We calculated the maximum atomic spin moment, density and formation energy for 6 crystals of three elements and collected the results in the table below. The method was PBE, and the program was VASP.

| crystal | structure | max. spin moment of an atom (μB) | density (g/cm³) | formation energy (eV/atom) |
|---|---|---|---|---|
| GdH3O3 | P6_3/m | 6.792 | 5.359 | -1.924 |
| VMnP | P4/nmm | 1.540 | 6.255 | -0.712 |
| KMnO2 | I-42d | 3.092 | 3.469 | -1.628 |
| TmFe2Si2 | I4/mmm | 1.451 | 7.499 | -0.579 |
| TaVO4 | Cmc2_1 | 1.888 | 6.731 | -2.438 |
| NdAlGe | I4_1md | 3.096 | 5.898 | -0.649 |

The largest maximum atomic spin moment in the table belonged to GdH3O3, with 6.792 μB, and the smallest to TmFe2Si2, with 1.451 μB. The density and the maximum atomic spin moment tended to move in opposite directions. Crystals whose density was higher mostly had a maximum atomic spin moment that was smaller. The trend breaks for GdH3O3 and KMnO2. Although the density of GdH3O3 is higher (5.359 g/cm³, compared with 3.469 g/cm³ for KMnO2), the maximum atomic spin moment of GdH3O3 is larger (6.792 μB, compared with 3.092 μB). The mean maximum atomic spin moment was 3.924 μB for the 3 crystals that contain oxygen and 2.029 μB for all the others.